### Minimum direct gaps of crystals of space group R3m that contain sulfur

The minimum direct gaps shown here for 7 crystals of space group R3m that contain sulfur were obtained by calculation, with SCAN as the method and VASP 6.6.1 as the program. The structures used here were not relaxed with the same method. They had been relaxed earlier with PBEsol. The mean atomic mass comes straight from the formula and is not an outcome of the calculations.

```
crystal,minimum direct gap (eV),mean atomic mass (u)
SnPbTeS,0.2,121.39
Cd2SeS,1.1,83.96
MgCd3Se3S,1.3,78.81
Zn2Cd3Se2S3,1.6,72.21
Zn2SeS,2.0,60.45
Zn4CdS5,2.1,53.42
Mg2SeS,3.4,39.91
```

Of all the crystals listed, Mg2SeS has the largest minimum direct gap (3.4 eV) and SnPbTeS the smallest (0.2 eV). Without a single exception, the crystal that ranks higher by minimum direct gap ranks lower by mean atomic mass.